Below, 10 silicon vacancies in crystals that contain carbon are listed together with their defect formation energy, density of states near the Fermi level and maximum shift of a host atom. All values were computed in the unnamed plane-wave code with PBE.

| crystal | crystal structure | defect | defect formation energy (eV) | DOS within 0.4 eV of the Fermi level (states/eV per atom) | max. shift of a host atom (Å) |
|---|---|---|---|---|---|
| Si2GeC | Pmn2_1 | Si vacancy (4-fold site), cell of 31 atoms | -0.87 | 0.109 | 0.725 |
| Si9C | I-4m2 | Si vacancy (site 5 of 5), cell of 49 atoms | 2.18 | 0.061 | 0.490 |
| Si13C3 | Pm | Si vacancy (site 4 of 13), cell of 31 atoms | 1.19 | 0.170 | 0.466 |
| SnGeSiC | R3m | Si vacancy, cell of 27 atoms | 2.38 | 0.192 | 0.440 |
| Si6GeSnC6 | R3m | Si vacancy (site 3 of 6), cell of 41 atoms | 5.96 | 0.200 | 0.433 |
| Si2GeSnC2 | P3m1 | Si vacancy (next to 4 Ge), cell of 35 atoms | -1.04 | 0.115 | 0.423 |
| V2Si3C5 | P3m1 | Si vacancy (site 2 of 3), cell of 39 atoms | 5.75 | 0.437 | 0.269 |
| VSi3C4 | P3m1 | Si vacancy (site 2 of 3), cell of 31 atoms | 5.77 | 0.305 | 0.233 |
| TaSi5C6 | P3m1 | Si vacancy (site 2 of 5), cell of 47 atoms | 5.38 | 0.206 | 0.232 |
| W2SiC | P6_3/mmc | Si vacancy, cell of 31 atoms | 0.84 | 0.472 | 0.104 |

With 0.725 Å, the Si vacancy in Si2GeC has the largest maximum shift of a host atom of all entries, whereas the maximum shift of a host atom of the Si vacancy in W2SiC, 0.104 Å, is the smallest. A larger maximum shift of a host atom is, for most entries, accompanied by a lower density of states near the Fermi level. One exception concerns the Si vacancy in SnGeSiC and the Si vacancy in Si2GeSnC2. The maximum shift of a host atom is larger for the Si vacancy in SnGeSiC (0.440 Å) than for the Si vacancy in Si2GeSnC2 (0.423 Å), whereas the density of states near the Fermi level is higher for the Si vacancy in SnGeSiC (0.192 states/eV per atom) than for the Si vacancy in Si2GeSnC2 (0.115 states/eV per atom). The Si vacancy in V2Si3C5 and the Si vacancy in TaSi5C6 form another such case. With 0.269 Å, the Si vacancy in V2Si3C5 has a larger maximum shift of a host atom than the Si vacancy in TaSi5C6 with 0.232 Å, but its density of states near the Fermi level is higher, at 0.437 states/eV per atom against 0.206 states/eV per atom. For the crystals that contain germanium, 4 in number, the maximum shift of a host atom averages 0.505 Å. The others average 0.299 Å. All defects considered are neutral. Their energies are given for exchange of atoms with the pure elements.